Using SIESTA 5.4.2 with vdW-DF-cx, we calculated the effective electron mass and effective hole mass of 6 crystals that contain molybdenum. Here are the numbers. We took structures that had already been relaxed with rev-vdW-DF2. The mean atomic mass in the table comes straight from the formula, not from the calculations.

| crystal | structure | electron mass (mₑ) | mean atomic mass (u) | hole mass (mₑ) |
|---|---|---|---|---|
| MoO3 | Pnma | 0.91 | 36.0 | 1.637 |
| MoS2 | P6_3/mmc | 0.63 | 53.4 | 0.765 |
| MoSe2 | P6_3/mmc | 0.58 | 84.6 | 0.965 |
| Mo4Te7S | Cm | 0.65 | 109.1 | 2.759 |
| MoTe2 | P6_3/mmc | 0.52 | 117.0 | 1.397 |
| W2Mo2Te7Se | P3m1 | 0.52 | 127.6 | 1.297 |

The effective electron mass and the mean atomic mass mostly move in opposite directions here. A crystal with a larger effective electron mass usually has a lower mean atomic mass. For Mo4Te7S against MoS2 it works the other way: the larger effective electron mass belongs to Mo4Te7S (0.65 mₑ against 0.63 mₑ), but the mean atomic mass of Mo4Te7S is higher (109.1 u against 53.4 u). We can follow one group of the periodic table in the series MoS2 0.63 mₑ, MoSe2 0.58 mₑ, MoTe2 0.52 mₑ. With each step down, the effective electron mass drops.